The following values of mean nearest-neighbour distance, formation energy and band gap were obtained by calculation for 9 crystals of space group P2_1/m. All calculations used rev-vdW-DF2 as implemented in Quantum ESPRESSO.

```
crystal	mean nearest-neighbour distance (Å)	formation energy (eV/atom)	band gap (eV)
BaCSNCl	2.01	-1.257	4.0
HfS2	2.56	-1.681	1.0
TiMoTeSe3	2.58	-0.795	0.0
Sn2SeS3	2.61	-0.458	0.7
Ge4Te2SeS	2.67	-0.189	0.4
Sn3S2	2.71	-0.311	0.0
MoTe2	2.75	-0.211	0.0
Sn2TeSe	2.86	-0.370	0.3
GeBiSbTe4	2.99	-0.151	0.4
```

A higher formation energy mostly goes together with a larger mean nearest-neighbour distance in this table. Against the tendency, Ge4Te2SeS shows a higher formation energy than Sn2TeSe (-0.189 eV/atom against -0.370 eV/atom) together with a smaller mean nearest-neighbour distance (2.67 Å against 2.86 Å).